Crystals of space group C2/m compared by bulk modulus, transverse speed of sound and formation energy

Below are bulk modulus, transverse speed of sound and formation energy of 10 crystals of space group C2/m. None of the values is measured. They were computed in UPET with PET-OMAD-S+D3(BJ). The mean atomic mass is not a calculated result. It follows from the formula.

\begin{tabular}{lrrrr}
\hline
crystal & bulk modulus (GPa) & mean atomic mass (u) & transverse speed of sound (km/s) & formation energy (eV/atom) \\
\hline
Sc5AlN6 & 219.7 & 28 & 6.16 & -2.0630 \\
Sc3Ga2N5 & 219.3 & 34 & 5.01 & -1.4203 \\
Sc4AlInN6 & 209.3 & 34 & 5.21 & -1.6657 \\
ScGa2In3N6 & 207.5 & 51 & 3.68 & -0.3926 \\
Sc2AlInN4 & 206.8 & 36 & 4.85 & -1.3858 \\
Sc2GaIn3N6 & 205.5 & 49 & 3.85 & -0.7176 \\
YSc2InN4 & 191.0 & 44 & 4.46 & -1.5651 \\
Sb4Te3Se3 & 48.3 & 111 & 1.79 & -0.1782 \\
Mg3Bi2S2Cl8 & 36.1 & 56 & 1.88 & -1.2946 \\
Cd3Bi2S2Cl8 & 35.7 & 74 & 1.61 & -0.9654 \\
\hline
\end{tabular}

The mean atomic mass and the transverse speed of sound tend to move in opposite directions. Crystals with a higher mean atomic mass mostly have a lower transverse speed of sound. Sb4Te3Se3 goes against this trend. Its mean atomic mass is higher than that of Cd3Bi2S2Cl8, 111 u against 74 u. Yet its transverse speed of sound is higher, 1.79 km/s against 1.61 km/s. For transverse speed of sound, Sc5AlN6 leads with 6.16 km/s. Cd3Bi2S2Cl8 comes last with 1.61 km/s. Of the crystals listed, 7 contain scandium. On average, their transverse speed of sound is 4.75 km/s. For the others it is 1.76 km/s.